Minimum optical phonon frequency and elastic constant C33 of crystals of space group R3m

Below are minimum optical phonon frequency and elastic constant C33 of 8 crystals of space group R3m, calculated with PET-OMAD-S using UPET.

```
crystal	min. optical phonon at Γ (cm⁻¹)	C33 (GPa)
NiS	160.2	216.93
GaInBiAs	32.7	85.00
Ga8SbP5N2	30.1	174.44
Zn4CdTe5	26.7	86.77
Si9Sn5	29.0	123.93
ZnBeS2	108.8	174.45
Zr2Ta2SiC3	75.9	308.43
In2CS	65.5	126.60
```

NiS has the highest minimum optical phonon frequency (160.2 cm⁻¹), Zn4CdTe5 the lowest (26.7 cm⁻¹). Crystals with a higher elastic constant C33 mostly have a higher minimum optical phonon frequency too. An exception: Si9Sn5 has a higher elastic constant C33 than GaInBiAs (123.93 GPa, 85.00 GPa), and still its minimum optical phonon frequency is lower (29.0 cm⁻¹, 32.7 cm⁻¹). The elastic constant C33 of Ga8SbP5N2 and ZnBeS2 is nearly the same, 174.44 GPa vs 174.45 GPa, while the minimum optical phonon frequency is 30.1 cm⁻¹ vs 108.8 cm⁻¹. For the 3 entries that contain sulfur, the minimum optical phonon frequency averages 111.5 cm⁻¹. The remaining ones average 38.9 cm⁻¹.